**Point defects in crystals that contain tin: maximum atomic spin moment and substitution energy**

Below you'll find the maximum atomic spin moment and substitution energy of 8 point defects in crystals that contain tin. Everything was calculated in the unnamed code at the PBEsol level.

| crystal | crystal structure | defect | max. spin moment of an atom (μB) | substitution energy (eV) |
|---|---|---|---|---|
| CdSnO3 | R-3 | N-doped, cell of 40 atoms | 0.6 | 4.725 |
| MgSnO3 | R-3 | In-doped, cell of 40 atoms | 0.1 | 2.607 |
| TiSnO4 | Cmmm | V-doped, cell of 24 atoms | 0.7 | 2.447 |
| Cu2ZnSnS4 | I-42m | W-doped, cell of 40 atoms | 0.9 | 1.438 |
| Mn3Sn | P6_3/mmc | Pb-doped, cell of 24 atoms | 1.6 | 1.276 |
| AuSn | NiAs type | V-doped, cell of 32 atoms | 2.0 | 1.194 |
| ZnSnP2 | I-42d | Cr-doped, cell of 32 atoms | 1.9 | 1.125 |
| FeAg2SnS4 | Fmm2 | Ge-doped, cell of 32 atoms | 3.0 | 0.174 |

Of all the crystals listed, N-doped CdSnO3 comes out with the highest substitution energy, 4.725 eV, while Ge-doped FeAg2SnS4 has the lowest, 0.174 eV. Substitution energy and maximum atomic spin moment mostly pull in opposite directions in this table. It doesn't hold for N-doped CdSnO3 compared with In-doped MgSnO3. Its substitution energy is higher (4.725 eV against 2.607 eV), yet its maximum atomic spin moment, at 0.6 μB, is larger than that of In-doped MgSnO3, at 0.1 μB. If you split off the 3 crystals that contain oxygen, their average substitution energy is 3.260 eV, compared with 1.041 eV for the others.

The defect energies are for neutral defects, with atoms exchanged with the pure elements.